In the following table, 7 films that contain indium are compared by their band gap, ionisation energy and electron affinity, each value calculated with PBEsol in CP2K. Relaxed structures were taken from a prior step with PBE.

<table>
<tr><th>crystal</th><th>crystal structure</th><th>film</th><th>band gap (eV)</th><th>ionisation energy (eV)</th><th>electron affinity (eV)</th></tr>
<tr><td>In2O3(10-11)</td><td>R-3c</td><td>9.2 Å</td><td>0.80</td><td>6.7</td><td>5.9</td></tr>
<tr><td>InBiO3(100)</td><td>Pnma</td><td>12.2 Å</td><td>1.76</td><td>5.9</td><td>4.1</td></tr>
<tr><td>LiInTe2(110)</td><td>I-42d</td><td>4.6 Å</td><td>1.63</td><td>5.5</td><td>3.9</td></tr>
<tr><td>InP(110)</td><td>zinc blende</td><td>6.3 Å</td><td>0.66</td><td>5.4</td><td>4.7</td></tr>
<tr><td>In2AsP(110)</td><td>I-42d</td><td>17.2 Å</td><td>0.52</td><td>4.9</td><td>4.4</td></tr>
<tr><td>SrIn2As2(11-20)</td><td>P6_3/mmc</td><td>8.6 Å</td><td>0.19</td><td>3.6</td><td>3.5</td></tr>
<tr><td>Al5In2N7(0001)</td><td>–</td><td>15 Å, In at the surface</td><td>0.43</td><td>2.6</td><td>2.2</td></tr>
</table>

A tendency can be seen for the band gap to be larger in crystals whose ionisation energy is higher. An exception to the tendency is found in In2O3(10-11) and InBiO3(100), where the ionisation energy is higher for In2O3(10-11) (6.7 eV versus 5.9 eV) while the band gap of In2O3(10-11) is smaller (0.80 eV versus 1.76 eV).